## Results table: outward shift of the neighbours and maximum shift of a host atom of point defects in crystals that contain silicon

Calculated with GFN1-xTB in tblite, the outward shift of the neighbours and maximum shift of a host atom of 15 point defects in crystals that contain silicon are collected in the table below.

```
crystal   crystal structure                                                                                                defect  mean outward shift of neighbours (Å)  max. shift of a host atom (Å)
Si4GeSn                 P-1                                                                   Si-on-Ge antisite, cell of 36 atoms                                 -0.05                          0.061
SiGe6                  R-3m                                                                   Ge-on-Si antisite, cell of 56 atoms                                  0.03                          0.037
SiGe                  I-4m2  Si-on-Ge antisite (next to 2 Ge and 2 Si), −0.8% biaxial strain in the (001) plane, cell of 30 atoms                                 -0.04                          0.040
SiGe3                  R-3m                                                                   Ge-on-Si antisite, cell of 72 atoms                                  0.03                          0.041
Co4Si3Ge                 R3                                     Si-on-Co antisite (next to 6 Co, 1 Ge and 6 Si), cell of 32 atoms                                  0.03                          0.158
Si2GeSn                 R3m                                                                          Sn vacancy, cell of 51 atoms                                 -0.42                          0.539
Si5Sn                P2_1/m                                                                          Sn vacancy, cell of 23 atoms                                 -0.64                          0.764
SiGe4Sn                P3m1                                                                   Sn-on-Si antisite, cell of 54 atoms                                  0.17                          0.205
Si2Ge5Sn               P3m1                                                                          Sn vacancy, cell of 31 atoms                                 -0.34                          0.380
SiGe2Sn                 R3m                                           Si-on-Ge antisite (next to 3 Si and 1 Sn), cell of 28 atoms                                 -0.04                          0.043
Si3Sn                 P-4m2                          Si-on-Sn antisite, +1.6% biaxial strain in the (001) plane, cell of 32 atoms                                 -0.20                          0.201
Si4Ge5Sn                 Cm                                                            Si vacancy (site 2 of 4), cell of 29 atoms                                 -0.57                          2.084
Si2GeN4              P2_1/m                                                             N vacancy (site 3 of 4), cell of 27 atoms                                 -0.03                          0.105
Si2Sn                  P3m1                                                            Sn vacancy (site 2 of 4), cell of 35 atoms                                 -0.88                          0.900
SiGe2                  Imm2                                                    Si-on-Ge antisite (next to 4 Ge), cell of 30 atoms                                 -0.03                          0.031
```

The largest maximum shift of a host atom in the table belongs to the Si vacancy in Si4Ge5Sn (2.084 Å), the smallest to the Si-on-Ge antisite in SiGe2 (0.031 Å). As a general tendency, a larger outward shift of the neighbours goes with a smaller maximum shift of a host atom in this table.

Against the tendency, the Sn-on-Si antisite in SiGe4Sn shows a larger outward shift of the neighbours than the Si-on-Ge antisite in SiGe (0.17 Å vs. -0.04 Å), while its maximum shift of a host atom is larger (0.205 Å vs. 0.040 Å). Averaged over the 9 crystals that contain tin, the maximum shift of a host atom is 0.575 Å, against 0.069 Å for the rest.